### Computed band gaps for crystals that contain cadmium

The following table gives the band gaps of 7 crystals that contain cadmium, as calculated with r2SCAN in VASP. Structural relaxation had been carried out separately, with LDA, prior to these calculations. The mean atomic mass given in the table was not a result of the calculations but followed directly from the chemical formula.

```
crystal        structure  band gap (eV)  mean atomic mass (u)
Cd4HgSeS4          I-4m2           1.14                  85.7
K2CdSe2O6           R-3m           4.62                  40.4
Cd2SeS            Pmn2_1           1.39                  84.0
ZnCdTe2              R3m           1.45                 108.2
Zn8Cd2TeSe4S5         Pm           1.57                  67.6
Mg3Cd5S8              Pm           2.39                  55.7
Cd4PbSeS4          I-4m2           1.52                  86.4
```

The band gap ranged from 1.14 eV for Cd4HgSeS4 to 4.62 eV for K2CdSe2O6. A tendency was apparent for the band gap to be smaller in crystals whose mean atomic mass was higher. An exception to this tendency was ZnCdTe2: its mean atomic mass was higher than that of Cd4HgSeS4 (108.2 u against 85.7 u), yet its band gap was larger (1.45 eV against 1.14 eV). Another exception involved Cd4PbSeS4 and Cd2SeS. Although Cd4PbSeS4 had the higher mean atomic mass, at 86.4 u against 84.0 u for Cd2SeS, its band gap of 1.52 eV was larger than the 1.39 eV found for Cd2SeS.